Calculated with SevenNet-l3i5 in SevenNet: formation energy and mean nearest-neighbour distance of 7 crystals of space group R-3c. The mean atomic mass is not a calculated result. It follows from the formula.

| crystal | mean atomic mass (u) | formation energy (eV/atom) | mean nearest-neighbour distance (Å) |
|---|---|---|---|
| YAlSe3 | 70.6 | -1.16 | 2.606 |
| YAlS3 | 42.4 | -1.41 | 2.465 |
| LiZn3SbO6 | 38.3 | -1.40 | 2.008 |
| NbCuO3 | 40.9 | -1.80 | 1.987 |
| Zn3AuSbO6 | 55.5 | -0.98 | 1.987 |
| YAlO3 | 32.8 | -3.28 | 1.979 |
| TiBO3 | 21.3 | -2.60 | 1.527 |

2.606 Å for YAlSe3 is the largest mean nearest-neighbour distance listed. The smallest is 1.527 Å, for TiBO3. Sorting by mean atomic mass brings out a trend. A higher mean atomic mass generally means a larger mean nearest-neighbour distance. The tendency does not always hold. For Zn3AuSbO6, the mean atomic mass is higher than for LiZn3SbO6 (55.5 u against 38.3 u), and still its mean nearest-neighbour distance is smaller (1.987 Å against 2.008 Å).